### Crystals that contain cobalt: maximum zone-centre phonon frequency without LO shift, density and formation energy

We calculate the maximum zone-centre phonon frequency without LO shift, density and formation energy of 9 crystals that contain cobalt. We use PET-OMat-S and run the calculations in UPET 0.3.1. The table below shows the results. We list the mean atomic mass for comparison. It comes from the formula, not from the calculations.

```
crystal               max. phonon at Γ, no LO shift (cm⁻¹)  density (g/cm³)  mean atomic mass (u)  formation energy (eV/atom)
Zr2TaCo2Si3 (Cmc2_1)                                   429             7.85                    71                      -0.795
FeCo3Ni3Pt (P4mm)                                      255            10.83                    75                      -0.046
Fe4Co3Pt (P4/mmm)                                      281            10.13                    74                      -0.056
Co3Au5 (P4mm)                                          233            15.62                   145                       0.126
Hf2CoPt3Si4 (C222)                                     541            12.10                   111                      -0.760
Mn2CoNi (Pmm2)                                         293             8.91                    57                       0.046
CoNiMo2 (P4/mmm)                                       232             9.69                    77                       0.183
Zr2Ti2CoPt (C2/m)                                      337             8.58                    89                      -0.552
CoPdGe2 (P2_1)                                         241             9.00                    78                      -0.217
```

Crystals with a higher maximum zone-centre phonon frequency without LO shift mostly have a lower formation energy. An exception is Mn2CoNi against CoPdGe2: Mn2CoNi has the higher maximum zone-centre phonon frequency without LO shift of the two (293 cm⁻¹ against 241 cm⁻¹), yet its formation energy of 0.046 eV/atom is higher than that of CoPdGe2 (-0.217 eV/atom). At the top of the maximum zone-centre phonon frequency without LO shift scale stands Hf2CoPt3Si4, with 541 cm⁻¹. At the bottom stands CoNiMo2, with 232 cm⁻¹.